All maximum gap near the Fermi level, maximum shift of a host atom and outward shift of the neighbours values in the following table come from PBE calculations in the unnamed code. The table covers 15 point defects in crystals that contain arsenic.

```json
[
  {"crystal": "GaInAsP", "crystal structure": "C222", "defect": "In-on-Ga antisite, −2.4% biaxial strain in the (110) plane, cell of 32 atoms", "max. gap near the Fermi level (eV)": 0.30, "max. shift of a host atom (Å)": 0.14, "mean outward shift of neighbours (Å)": 0.1},
  {"crystal": "In4AsPO10", "crystal structure": "P1", "defect": "In vacancy (site 4 of 4), cell of 31 atoms", "max. gap near the Fermi level (eV)": 0.86, "max. shift of a host atom (Å)": 1.12, "mean outward shift of neighbours (Å)": 0.1},
  {"crystal": "Ga2AsP", "crystal structure": "P-4m2", "defect": "Ga-on-P antisite, cell of 32 atoms", "max. gap near the Fermi level (eV)": 0.35, "max. shift of a host atom (Å)": 0.09, "mean outward shift of neighbours (Å)": 0.1},
  {"crystal": "Al5AsP4", "crystal structure": "R3m", "defect": "P-on-Al antisite (site 2 of 5), cell of 70 atoms", "max. gap near the Fermi level (eV)": 1.12, "max. shift of a host atom (Å)": 0.19, "mean outward shift of neighbours (Å)": 0.1},
  {"crystal": "Ga3AsP2", "crystal structure": "P3m1", "defect": "As-on-P antisite (site 1 of 2), cell of 24 atoms", "max. gap near the Fermi level (eV)": 0.93, "max. shift of a host atom (Å)": 0.08, "mean outward shift of neighbours (Å)": 0.1},
  {"crystal": "Al2In2As3P", "crystal structure": "Fmm2", "defect": "P-on-Al antisite, cell of 40 atoms", "max. gap near the Fermi level (eV)": 0.52, "max. shift of a host atom (Å)": 0.14, "mean outward shift of neighbours (Å)": 0.0},
  {"crystal": "AlGa5As6", "crystal structure": "R3", "defect": "Al-on-As antisite (site 3 of 4), cell of 48 atoms", "max. gap near the Fermi level (eV)": 0.25, "max. shift of a host atom (Å)": 0.08, "mean outward shift of neighbours (Å)": 0.0},
  {"crystal": "AlGa2As3", "crystal structure": "I-4m2", "defect": "Al-on-Ga antisite, cell of 54 atoms", "max. gap near the Fermi level (eV)": 0.69, "max. shift of a host atom (Å)": 0.01, "mean outward shift of neighbours (Å)": 0.0},
  {"crystal": "Mg6BiSbAs2", "crystal structure": "Fmm2", "defect": "Mg vacancy (10-fold site), cell of 29 atoms", "max. gap near the Fermi level (eV)": 0.32, "max. shift of a host atom (Å)": 0.49, "mean outward shift of neighbours (Å)": 0.0},
  {"crystal": "Al3SbAs2", "crystal structure": "I-4m2", "defect": "Al-on-Sb antisite, cell of 54 atoms", "max. gap near the Fermi level (eV)": 0.46, "max. shift of a host atom (Å)": 0.17, "mean outward shift of neighbours (Å)": -0.1},
  {"crystal": "AlInAsP", "crystal structure": "P3m1", "defect": "Al vacancy, cell of 35 atoms", "max. gap near the Fermi level (eV)": 0.68, "max. shift of a host atom (Å)": 0.66, "mean outward shift of neighbours (Å)": -0.1},
  {"crystal": "Al2InAs2P", "crystal structure": "Imm2", "defect": "Al-on-In antisite, cell of 30 atoms", "max. gap near the Fermi level (eV)": 1.37, "max. shift of a host atom (Å)": 0.15, "mean outward shift of neighbours (Å)": -0.1},
  {"crystal": "As2Se3", "crystal structure": "–", "defect": "Se vacancy (site 1 of 3), sheet, cell of 29 atoms", "max. gap near the Fermi level (eV)": 0.95, "max. shift of a host atom (Å)": 0.64, "mean outward shift of neighbours (Å)": -0.2},
  {"crystal": "Ga4As3P", "crystal structure": "R3m", "defect": "Ga vacancy (site 2 of 4), −0.5% biaxial strain in the (0001) plane, cell of 31 atoms", "max. gap near the Fermi level (eV)": 0.36, "max. shift of a host atom (Å)": 0.27, "mean outward shift of neighbours (Å)": -0.2},
  {"crystal": "Ga2In2AsP3", "crystal structure": "Cmm2", "defect": "In vacancy, cell of 31 atoms", "max. gap near the Fermi level (eV)": 0.37, "max. shift of a host atom (Å)": 0.44, "mean outward shift of neighbours (Å)": -0.2}
]
```

The maximum gap near the Fermi level ranges from 0.25 eV for the Al-on-As antisite in AlGa5As6 up to 1.37 eV for the Al-on-In antisite in Al2InAs2P. Maximum gap near the Fermi level does not follow maximum shift of a host atom here in any way I can make out. A mean maximum gap near the Fermi level of 0.46 eV holds for the 7 crystals that contain gallium, and one of 0.79 eV for all others.